Calculated substitution energy, distance to the site's neighbours and change in volume per atom of point defects in crystals that contain tin

Each row of the table belongs to one of 9 point defects in crystals that contain tin and gives substitution energy, distance to the site's neighbours and change in volume per atom, calculated with r2SCAN in VASP.

| crystal | crystal structure | defect | substitution energy (eV) | mean distance to neighbours (Å) | change in volume (%) |
|---|---|---|---|---|---|
| Ca3Rh4Sn13 | Pm-3n | Pb-doped, cell of 40 atoms | −0.13 | 3.40 | 0.1 |
| NbSnS2 | P6_3/mmc | In-doped, cell of 32 atoms | −0.21 | 2.82 | −0.1 |
| Li2AgSn | F-43m | Au-doped, cell of 32 atoms | −0.68 | 2.81 | −0.3 |
| Zr2Sn2Se3S5 | Cm | Cl-doped, cell of 24 atoms | −0.94 | 2.80 | 1.6 |
| Cu2HgSnS4 | I-42m | Ag-doped, cell of 32 atoms | 0.06 | 2.52 | −0.8 |
| GaCuSn2O6 | R3 | Hg-doped, cell of 40 atoms | 3.68 | 2.38 | 2.4 |
| Cu2ZnSnS4 | I-42m | Al-doped, cell of 32 atoms | −1.89 | 2.28 | −1.8 |
| Sn3N4 | P31c | O-doped, cell of 28 atoms | −2.31 | 2.09 | 1.5 |
| Ba2ZrSnO6 | P4/mmm | Nb-doped, cell of 40 atoms | 2.85 | 2.01 | 0.3 |

Of the crystals in the table, Hg-doped GaCuSn2O6 has the highest substitution energy, 3.68 eV, and O-doped Sn3N4 the lowest substitution energy, −2.31 eV. Comparing the substitution energy with the change in volume per atom row by row gives no clear pattern. Here every defect is neutral, and atoms are taken from or added to the pure elements.